The 11 crystals of space group Pnma in the table come with their densities. These are PET-OMat-S results from UPET. The mean atomic mass is not a calculated result. It follows from the formula.

```
crystal   mean atomic mass (u)  density (g/cm³)
LaAsTe                  113.81              6.5
IrSi                    110.15             12.6
BiBrO                   101.63              7.3
Y3Ru                     91.95              5.7
YCu                      76.23              5.9
BaSi2                    64.50              3.6
SrZnO2                   46.25              5.4
Ca3AsN                   41.83              3.2
Mg3AsN                   32.37              3.5
CaCo2O4                  31.71              5.5
NaCaAsO4                 28.86              3.2
```

4 crystals in the table contain arsenic. Their mean density is 4.1 g/cm³, compared with 6.6 g/cm³ for the remaining ones. The mean atomic mass tends to follow the density. Higher values of one mostly come with higher values of the other. CaCo2O4 and BaSi2 go against this tendency. CaCo2O4 has the higher density (5.5 g/cm³ against 3.6 g/cm³), but its mean atomic mass is lower (31.71 u against 64.50 u). BaSi2 is less dense than CaCo2O4 despite its heavier atoms. This comes down to volume per atom. It is 29.7 Å³ for BaSi2 and 9.6 Å³ for CaCo2O4. Mass over volume per atom gives density, so nothing else is needed to explain it.